## Films that contain selenium: band gap, ionisation energy and electron affinity

We calculated the band gap, ionisation energy and electron affinity of 7 films that contain selenium with PBE. The runs were done in CP2K. The table shows the results. Relaxation of the structures was done earlier, with LDA.

| crystal | crystal structure | film | band gap (eV) | ionisation energy (eV) | electron affinity (eV) |
|---|---|---|---|---|---|
| K2Se(111) | antifluorite | 4.3 Å | 1.956 | 3.3 | 1.3 |
| TlSe(101) | I4/mcm | 7.8 Å | 0.510 | 4.7 | 4.2 |
| MgSnSeS(11-20) | R3m | 7.8 Å | 1.315 | 4.8 | 3.5 |
| Bi2SeO2(101) | I4/mmm | 3.7 Å | 1.670 | 5.0 | 3.3 |
| PdPtSe2S2(010) | P2_1/c | 5.6 Å | 0.259 | 5.1 | 4.9 |
| ZnCdTeSe(11-20) | R3m | 8.4 Å | 1.609 | 5.3 | 3.7 |
| ZnSe(110) | zinc blende | 5.9 Å | 1.903 | 5.5 | 3.6 |

The electron affinity and the band gap tend to move in opposite directions. A larger electron affinity mostly goes with a smaller band gap. ZnCdTeSe(11-20) is an exception. Its electron affinity is larger than that of MgSnSeS(11-20) (3.7 eV against 3.5 eV). But its band gap is larger: 1.609 eV against 1.315 eV. The electron affinity is largest for PdPtSe2S2(010) (4.9 eV) and smallest for K2Se(111) (1.3 eV).